The table lists the estimated Vickers hardness, bulk modulus and Debye temperature of 9 crystals of three elements, calculated with GFN1-xTB in tblite 0.8.0.

```
crystal           estimated Vickers hardness (GPa)  bulk modulus (GPa)  elastic Debye temperature (K)
In3As2P (C222)                                   3                  58                            198
GaIn2P3 (P3m1)                                   4                  70                            297
Si2Ge3Sn (P3m1)                                  5                  69                            301
Si3Ge4Sn (P-43m)                                 5                  75                            316
Al3AsP2 (P3m1)                                   5                  69                            419
B6AsP5 (Cm)                                     20                 161                            900
B3PN2 (I-4m2)                                   35                 277                           1395
B4PN3 (Amm2)                                    35                 287                           1421
B4PN3 (Pmm2)                                    38                 293                           1470
```

In3As2P shows the lowest Debye temperature, 198 K, and B4PN3 (Pmm2) the highest, 1470 K. The table shows a tendency for the estimated Vickers hardness to increase with the Debye temperature. Crystals that contain nitrogen (3 of them) reach a mean Debye temperature of 1429 K, against 405 K for the rest.